# Computed distance to the site's neighbours, substitution energy and change in volume per atom of cadmium-doped crystals

This table gives the distance to the site's neighbours, substitution energy and change in volume per atom of 14 cadmium-doped crystals. The values are results of calculations with PBEsol in VASP 6.6.1.

```
crystal    crystal structure                      defect  mean distance to neighbours (Å)  substitution energy (eV)  change in volume (%)
LaMg2            cubic Laves  Cd-doped, cell of 24 atoms                           3.0330                     -0.54                -0.978
In                       fcc  Cd-doped, cell of 27 atoms                           3.2840                      0.15                -0.456
Hg2SeS                  P3m1  Cd-doped, cell of 36 atoms                           2.5539                     -0.86                -0.166
Cu2HgSnS4              I-42m  Cd-doped, cell of 32 atoms                           2.5295                     -0.84                -0.113
K2Hg2BiSb              P-6m2  Cd-doped, cell of 24 atoms                           2.8107                      0.04                 0.138
Hf4Al3                P6/mmm  Cd-doped, cell of 28 atoms                           2.9390                      0.80                 0.552
Li3Sb               P6_3/mmc  Cd-doped, cell of 24 atoms                           2.9437                      1.22                 0.586
GaInAsP                  R3m  Cd-doped, cell of 28 atoms                           2.5785                      0.63                 0.693
GaAlSb2                  R3m  Cd-doped, cell of 28 atoms                           2.7484                      0.71                 0.792
Al5CoW2               P4/mmm  Cd-doped, cell of 32 atoms                           2.8249                      1.32                 1.223
Zn8Ag5                 I-43m  Cd-doped, cell of 26 atoms                           2.8735                      0.13                 1.565
Cu3AgI4                P-43m  Cd-doped, cell of 32 atoms                           2.9661                      1.01                 1.973
AlGa2AsN2               P3m1  Cd-doped, cell of 24 atoms                           2.2477                      1.81                 3.140
Li2WSnO6                  R3  Cd-doped, cell of 40 atoms                           2.1465                      3.40                 3.241
```

A trend is visible. Crystals with a higher substitution energy mostly show a larger change in volume per atom. Compare Cd-doped Hf4Al3 and Cd-doped Zn8Ag5. The substitution energy of Cd-doped Hf4Al3 is higher, at 0.80 eV against 0.13 eV. Yet its change in volume per atom is smaller: 0.552 % against 1.565 %. All defects considered here are neutral. Energies are given for atoms exchanged with the pure elements.